For 11 crystals of four elements, the volume per atom and elastic constant C11 were calculated with PBEsol, using the unnamed plane-wave code, and the results are collected in the following table.

| crystal | volume per atom (Å³) | C11 (GPa) |
|---|---|---|
| ZrTi2VN4 (P4/mmm) | 9.9 | 528 |
| Sc2GaIn2N5 (R-3m) | 11.3 | 373 |
| HfNbW2N4 (P3m1) | 10.4 | 595 |
| TaAlCuAg (P4mm) | 14.9 | 267 |
| Ti2MoCN2 (I4mm) | 9.7 | 513 |
| AlIn5Sb3As3 (P3m1) | 30.4 | 84 |
| Zn5CdTe5S (P3m1) | 27.4 | 78 |
| BaCaSn2O6 (P4/mmm) | 13.5 | 297 |
| TiNb2SiC4 (P3m1) | 12.7 | 288 |
| Mg4TiSiO8 (F-43m) | 10.0 | 276 |
| TiTa2NbGe4 (I-4m2) | 17.4 | 370 |

Of the crystals listed, AlIn5Sb3As3 has the largest volume per atom (30.4 Å³), while Ti2MoCN2 has the smallest volume per atom (9.7 Å³). A tendency can be seen in the table: where the volume per atom is larger, the elastic constant C11 is usually lower.

If TiTa2NbGe4 is compared with Mg4TiSiO8, the tendency is seen to be reversed. The volume per atom of TiTa2NbGe4 (17.4 Å³) is larger than that of Mg4TiSiO8 (10.0 Å³), whereas its elastic constant C11 (370 GPa) is higher than that of Mg4TiSiO8 (276 GPa). If ZrTi2VN4 is compared with Mg4TiSiO8, the values of volume per atom, 9.9 Å³ and 10.0 Å³, are seen to be close, while those of elastic constant C11, 528 GPa and 276 GPa, are not. The table may be divided into the 4 crystals that contain nitrogen and the others. The mean volume per atom is 10.3 Å³ in the first group and 18.0 Å³ in the second.